Crystals of space group R3m that contain sulfur compared by elastic constant C11 and Debye temperature

The table lists elastic constant C11 and Debye temperature for 7 crystals of space group R3m that contain sulfur. All values were calculated with PBEsol in GPAW.

| crystal | C11 (GPa) | elastic Debye temperature (K) |
|---|---|---|
| Mg2TeS | 68 | 236.5 |
| ScCdPS | 81 | 208.3 |
| BeHgS2 | 95 | 273.2 |
| SnPbSeS | 98 | 240.3 |
| GeSnTeS | 98 | 254.3 |
| AlCdPS | 119 | 338.1 |
| Be3CdSe3S | 126 | 353.6 |

Debye temperature and elastic constant C11 go together, as a rule. A higher Debye temperature mostly comes with a higher elastic constant C11. One exception is BeHgS2. Its Debye temperature is higher than that of SnPbSeS, 273.2 K against 240.3 K. Yet its elastic constant C11 is lower, 95 GPa against 98 GPa. Averaged over the 3 crystals that contain cadmium, the elastic constant C11 is 109 GPa. Over all other crystals it is 90 GPa. Compare Mg2TeS (Debye temperature 236.5 K, elastic constant C11 68 GPa) with SnPbSeS (Debye temperature 240.3 K, elastic constant C11 98 GPa). The Debye temperature is nearly equal, the elastic constant C11 is not. At the top for elastic constant C11 stands Be3CdSe3S, with 126 GPa. At the bottom stands Mg2TeS, with 68 GPa. Not every crystal here is known to be makeable. Calculations of this kind cannot tell, and some exist only on paper.